**Calculated band gaps for crystals of two elements**

Using VASP 6.6.1 with PBE0, we computed the band gaps of 9 crystals of two elements. The results are listed in the table. Before these calculations, all structures had been relaxed with r2SCAN. No calculation was needed for the mean atomic mass, as it was obtained from the formula of each crystal.

```
crystal             mean atomic mass (u)  band gap (eV)
ZrC (zinc blende)                  51.62            1.6
WSe3 (P4/ncc)                     105.19            1.8
AlSb (zinc blende)                 74.37            2.6
AlAs (zinc blende)                 50.95            2.8
SiC (zinc blende)                  20.05            3.0
AlP (zinc blende)                  28.98            3.0
SnO2 (P4_2/nmc)                    50.24            3.4
ZrO2 (Pca2_1)                      41.07            6.3
ZrO2 (P4_2/nmc)                    41.07            6.5
```

Crystals with a larger band gap tended to have a lower mean atomic mass. The trend was broken by ZrO2 (Pca2_1) and SiC: although the band gap of ZrO2 (Pca2_1) (6.3 eV) was larger than that of SiC (3.0 eV), its mean atomic mass (41.07 u) was higher than that of SiC (20.05 u).